## Computed density, volume per atom and formation energy of selected crystals that contain sulfur

This brief collects calculated values of density, volume per atom and formation energy for 13 crystals that contain sulfur. All calculations were done with PET-OMat-S in UPET.

```
crystal,density (g/cm³),volume per atom (Å³),formation energy (eV/atom)
TaCu3Se3S (R3m),5.9,22.714,-0.549
Y2CuSnS6 (P-6m2),3.8,23.944,-1.025
ScInS3 (Cm),3.8,22.623,-1.169
ZnCd3Se3S (Pm),5.1,27.306,-0.640
Sn4TeSe2S (Pmmm),5.8,28.302,-0.382
IrSbS (Pmn2_1),9.7,19.696,-0.446
TiCrS4 (Cmmm),3.4,18.627,-0.796
GaAuTeS (Aem2),6.7,26.531,-0.246
ZrTiPb2S6 (Amm2),4.9,25.193,-0.937
SrSnS2 (P2_1/c),4.1,27.460,-1.313
RbKLa2S4 (C2/m),3.6,30.331,-1.914
AlCuS2 (P6_3/mmc),3.4,18.862,-0.718
SnPb2Se2S (Immm),7.0,28.393,-0.509
```

As a rule, the formation energy is higher where the density is higher, though the trend is not strict. One exception is SrSnS2. Its density of 4.1 g/cm³ is higher than the 3.4 g/cm³ of AlCuS2, but its formation energy, −1.313 eV/atom, is lower than that of AlCuS2, −0.718 eV/atom.